**Table: electron affinity, ionisation energy and minimum direct gap, films with (110) faces**

For each of 11 films with (110) faces, the electron affinity, ionisation energy and minimum direct gap were calculated with PBE, using GPAW, and are entered in the table. All crystal structures had first been relaxed with LDA.

```
crystal        crystal structure                     film  electron affinity (eV)  ionisation energy (eV)  minimum direct gap (eV)
SiO2(110)                 rutile                    5.9 Å                     3.8                     8.1                     4.26
CsAg2Cl3(110)                  –   8 Å, Ag at the surface                     6.2                     6.9                     0.76
CaF2(110)               fluorite                    9.4 Å                     0.8                     6.6                     5.74
ZrSnS4(110)                 Imma                   10.2 Å                     4.9                     6.2                     1.21
CsTl2Cl3(110)                  –   8 Å, Tl at the surface                     3.7                     6.0                     2.79
CdO(110)             zinc blende                   14.2 Å                     5.4                     5.7                     0.30
MgO(110)             zinc blende                   11.2 Å                     2.5                     5.5                     3.25
CsCl(110)              CsCl type                   11.2 Å                     0.9                     5.4                     4.53
ZnSnSb2(110)               I-42d                    4.4 Å                     4.2                     4.7                     0.85
In4Se3(110)                 Pnnm                    9.3 Å                     4.3                     4.5                     0.28
In3SbP2(110)                   –  12 Å, Sb at the surface                     3.8                     4.2                     0.53
```

CaF2(110) has the largest minimum direct gap, at 5.74 eV. In4Se3(110) has the smallest, at 0.28 eV. The electron affinity broadly runs against the minimum direct gap: a larger minimum direct gap usually comes with a smaller electron affinity. CsAg2Cl3(110) goes against this: its minimum direct gap is larger than that of In4Se3(110) (0.76 eV against 0.28 eV), yet its electron affinity of 6.2 eV is larger than the 4.3 eV of In4Se3(110). The same happens with ZrSnS4(110) against In3SbP2(110). ZrSnS4(110) shows the larger minimum direct gap, 1.21 eV to 0.53 eV, while its electron affinity of 4.9 eV is larger than the 3.8 eV of In3SbP2(110).